# Crystals of space group R-3m that contain lead: calculated elastic constant C13, formation energy and elastic constant C11

This table records the calculated elastic constant C13, formation energy and elastic constant C11 for 13 crystals of space group R-3m that contain lead. All calculations were done with PET-MAD-S 1.6 in UPET.

```
crystal   C13 (GPa)  formation energy (eV/atom)  C11 (GPa)
SnPb6Te7         32                       -0.49      64.99
CdPbTe2          32                       -0.47      65.40
Pb5Te2S3         39                       -0.61      79.57
SnPb6Se7         39                       -0.65      76.26
HgPbSe2          41                       -0.39      71.89
Pb2SeS           42                       -0.69      83.78
ZnPb3Se4         43                       -0.61      55.80
ZnPbSe2          44                       -0.58      86.29
Pb2NCl           46                       -0.22      77.45
Ag4PbSb2         47                        0.01     103.38
CdPb3S4          48                       -0.71      84.20
Al7Pb            51                        0.17     105.83
SrPbF4           55                       -3.44     115.07
```

SrPbF4 gave the highest elastic constant C11 of all the crystals listed (115.07 GPa), and ZnPb3Se4 gave the lowest elastic constant C11 (55.80 GPa). A higher elastic constant C11 tended to go with a higher elastic constant C13 in this set. Comparing Pb5Te2S3 with ZnPb3Se4 went against the tendency: the elastic constant C11 of Pb5Te2S3 was higher (79.57 GPa against 55.80 GPa), yet its elastic constant C13 was lower (39 GPa against 43 GPa). Another exception was found for Pb2SeS and Pb2NCl. Although the elastic constant C11 of Pb2SeS was higher (83.78 GPa, compared with 77.45 GPa for Pb2NCl), its elastic constant C13 of 42 GPa was lower than the 46 GPa of Pb2NCl. The 3 crystals that contain tellurium had a mean elastic constant C11 of 69.99 GPa, against 86.00 GPa for the remaining crystals.